## Crystals that contain selenium: volume per atom, formation energy and minimum direct gap

Calculated values (PBEsol, GPAW 26.7.0) of the volume per atom, formation energy and minimum direct gap are tabulated for 14 crystals that contain selenium. Whether each of these crystals can actually be made is not established by such calculations, and some are known only on paper.

| crystal | structure | volume per atom (Å³) | formation energy (eV/atom) | minimum direct gap (eV) |
|---|---|---|---|---|
| Mg2SeSO8 | Amm2 | 11.68 | −1.74 | 3.71 |
| BaSe | rock salt | 35.37 | −2.05 | 2.00 |
| Cd2SeSO8 | Amm2 | 13.70 | −1.16 | 2.54 |
| Cs2PbSe3 | C2/m | 40.10 | −0.76 | 0.95 |
| NaYSe2 | R-3m | 24.88 | −1.72 | 2.68 |
| PbSe | rock salt | 28.31 | −0.53 | 0.21 |
| Rb4ZrSe4 | P-43m | 36.80 | −1.21 | 2.65 |
| BaHg2Si2Se7 | Pc | 28.81 | −0.58 | 1.03 |
| Zr2HfTiSe8 | P-42m | 22.61 | −1.03 | 0.25 |
| YHSe | P-6m2 | 15.94 | −1.54 | 1.76 |
| Cd2SeS | I-42d | 26.24 | −0.60 | 0.72 |
| Sc2GeSe4 | I-4m2 | 22.61 | −1.23 | 0.58 |
| Li2GePbSe4 | I-4 | 27.34 | −0.62 | 1.17 |
| LiInSe2 | R-3m | 21.08 | −0.81 | 1.04 |

As a rule, the minimum direct gap falls as the formation energy rises in this table. Li2GePbSe4 and Sc2GeSe4 run against this. Li2GePbSe4 has the higher formation energy (−0.62 eV/atom against −1.23 eV/atom), but its minimum direct gap, 1.17 eV, is larger than the 0.58 eV of Sc2GeSe4. The tendency is also not followed by BaHg2Si2Se7 when compared with Zr2HfTiSe8. Although a higher formation energy is recorded for BaHg2Si2Se7 (−0.58 eV/atom, against −1.03 eV/atom for Zr2HfTiSe8), its minimum direct gap of 1.03 eV is larger than that of Zr2HfTiSe8, which is 0.25 eV. A mean formation energy of −0.64 eV/atom is found for the 3 crystals that contain lead, against −1.24 eV/atom for the rest. Rb4ZrSe4 and Sc2GeSe4 have nearly the same formation energy (−1.21 eV/atom and −1.23 eV/atom) but clearly different minimum direct gaps (2.65 eV and 0.58 eV).